Calculated minimum direct gaps for crystals that contain barium

For 12 crystals that contain barium we calculated the minimum direct gaps with PBE+D3 in CP2K, and the table collects those values. One thing to keep in mind: the structures were relaxed beforehand with a different method, PBEsol. The mean atomic mass column is just worked out from the formula of each crystal.

```
crystal     structure  minimum direct gap (eV)  mean atomic mass (u)
BaSnO3           Imma                      0.8                  60.8
BaSrLi2H6      P4/mmm                      2.0                  24.5
Ba2Ga2HgO6       R-3m                      0.7                  64.6
BaSrLi2Br6     P4/mmm                      3.5                  71.8
BaLiGaP2        I-4m2                      0.4                  55.2
BaCl2            Pnma                      5.0                  69.4
BaClF          P4/nmm                      5.4                  63.9
BaSrLi2Cl6     P4/mmm                      4.6                  45.2
BaSrLi2F6      P4/mmm                      6.8                  35.3
BaCaGa4O8        Imm2                      3.2                  41.7
BaIF           P4/nmm                      3.9                  94.4
BaGe3SnO9       P-6c2                      3.0                  44.1
```

If you try to match mean atomic mass against minimum direct gap, nothing systematic comes out here. For minimum direct gap, the two ends are BaSrLi2F6 at 6.8 eV and BaLiGaP2 at 0.4 eV. Take BaSrLi2F6 6.8 eV, BaSrLi2Cl6 4.6 eV, BaSrLi2Br6 3.5 eV. Only one element changes, down the group, and the minimum direct gap drops step by step. So two crystals can match in mean atomic mass and still differ in minimum direct gap: Ba2Ga2HgO6 and BaClF have 64.6 u and 63.9 u, but 0.7 eV and 5.4 eV.

Whether all of these crystals can be made is a separate question that calculations of this kind do not answer, since some exist only on paper.